The table lists lattice parameter a and formation energy for 8 crystals of the CsCl type. I calculated all values with PET-MAD-S 1.6 in UPET.

```
crystal   a (Å)  formation energy (eV/atom)
AuSn     3.5081                        0.06
BeAu     2.9651                       -0.06
SnSe     3.6620                       -0.12
InTe     3.8467                       -0.12
LiAg     3.1486                       -0.17
ZrRu     3.2704                       -0.73
HfRu     3.2389                       -0.88
TlI      4.2569                       -0.88
```

The lattice parameter a and the formation energy show no clear connection here.